## Calculated ionisation energy and electron affinity for films with (110) faces

The table below lists the ionisation energy and electron affinity of 13 films with (110) faces, all of which I calculated with HSE06 in VASP. Before these calculations I relaxed the crystal structures with a different method, PBEsol.

```
crystal            crystal structure                     film  ionisation energy (eV)  electron affinity (eV)
SnSiO4(110)                   C222_1                   15.3 Å                    9.56                   5.289
ZnS(110)                 zinc blende                   15.2 Å                    6.75                   3.151
Ti3Sn3Se2S10(110)                  –   8 Å, Se at the surface                    6.55                   5.226
CuCl(110)                          –   9 Å, Cl at the surface                    6.41                   3.667
ZnO(110)                   rock salt                    9.1 Å                    6.14                   4.573
Th5Si5Se4O16(110)                  –  13 Å, Se at the surface                    5.93                   3.275
AlAs(110)                zinc blende                   14.1 Å                    5.81                   4.333
SiC(110)                 zinc blende         10.8 Å, H-capped                    5.73                   2.984
InAs(110)                zinc blende                   17.2 Å                    5.21                   4.135
YbH2(110)                       Pnma                    5.9 Å                    5.10                   1.383
Pb2SeS(110)                   P4/mmm                    6.0 Å                    4.64                   2.652
Pb4TeSe2S(110)                  P4mm                    9.2 Å                    4.60                   3.607
SrO(110)                   rock salt                    7.2 Å                    4.05                   1.221
```

A higher ionisation energy mostly goes with a larger electron affinity in this table. ZnS(110) has a higher ionisation energy than AlAs(110) (6.75 eV against 5.81 eV), yet its electron affinity is smaller: 3.151 eV against 4.333 eV. The electron affinity ranges from 1.221 eV for SrO(110) to 5.289 eV for SnSiO4(110).